# Table: effective electron mass, shear modulus and bulk modulus for crystals that contain osmium

Each row of the table is one of 6 crystals that contain osmium. The effective electron mass, shear modulus and bulk modulus are given for each. The calculations used PBEsol and were run in the unnamed plane-wave code.

```
crystal	electron mass (mₑ)	shear modulus (GPa)	bulk modulus (GPa)
OsP2 (Pnnm)	0.75	164.41	227.8
RuOs3P8 (C2/m)	0.79	160.04	222.4
RuOsP4 (P2_1/c)	0.73	155.81	217.5
Ru3OsP8 (C2/m)	0.71	151.63	212.6
Ru3OsAs8 (C2/m)	0.73	118.32	172.3
OsTeSe (Pmn2_1)	0.37	86.82	145.4
```

In this set, RuOs3P8 has the largest effective electron mass: 0.79 mₑ. OsTeSe lies at the other end, with 0.37 mₑ. Now compare effective electron mass and bulk modulus. Crystals with a larger effective electron mass mostly have a higher bulk modulus as well. This is a tendency, not a strict rule. The trend does not hold for every pair. Compare RuOs3P8 with OsP2. The effective electron mass of RuOs3P8 is 0.79 mₑ, that of OsP2 is 0.75 mₑ. But the bulk modulus of RuOs3P8 is lower, at 222.4 GPa against 227.8 GPa.